**Calculated maximum zone-centre phonon frequency without LO shift, longitudinal speed of sound, elastic constant C44 and bulk modulus of crystals of space group P-3m1**

The table below lists the maximum zone-centre phonon frequency without LO shift, longitudinal speed of sound, elastic constant C44 and bulk modulus of 13 crystals of space group P-3m1, as calculated with PET-OMAD-S in UPET.

\begin{tabular}{lrrrr}
\hline
crystal & max. phonon at Γ, no LO shift (cm⁻¹) & longitudinal speed of sound (km/s) & C44 (GPa) & bulk modulus (GPa) \\
\hline
Ca3Bi2 & 171.42 & 3.1 & 21 & 31.78 \\
In3Te2S & 142.80 & 3.3 & 20 & 50.31 \\
CaCd2As2 & 187.81 & 4.0 & 27 & 53.78 \\
Mg3As2 & 283.46 & 5.0 & 26 & 54.07 \\
MgPb2SeS2 & 242.23 & 3.8 & 44 & 57.58 \\
CdPb2S3 & 225.68 & 3.6 & 32 & 62.09 \\
In3Pd2 & 185.04 & 4.0 & 35 & 101.28 \\
CaMg2N2 & 502.45 & 8.5 & 96 & 109.04 \\
MgCu2N2 & 451.15 & 6.0 & 69 & 150.72 \\
YGa2N3 & 596.50 & 6.5 & 80 & 183.22 \\
ReW2O9 & 1003.00 & 7.5 & 213 & 237.45 \\
Zr2TaC2N & 661.55 & 7.0 & 191 & 252.29 \\
WMoN2 & 629.08 & 7.0 & 297 & 359.03 \\
\hline
\end{tabular}

In general, crystals with a higher elastic constant C44 also have a higher bulk modulus, although the relation is not strict. The tendency is not followed by Ca3Bi2 and In3Te2S. Here Ca3Bi2 has the higher elastic constant C44, 21 GPa compared with 20 GPa, while its bulk modulus of 31.78 GPa is lower than the value of 50.31 GPa for In3Te2S. Of the crystals in the table, WMoN2 has the highest bulk modulus, at 359.03 GPa, and Ca3Bi2 has the lowest, at 31.78 GPa.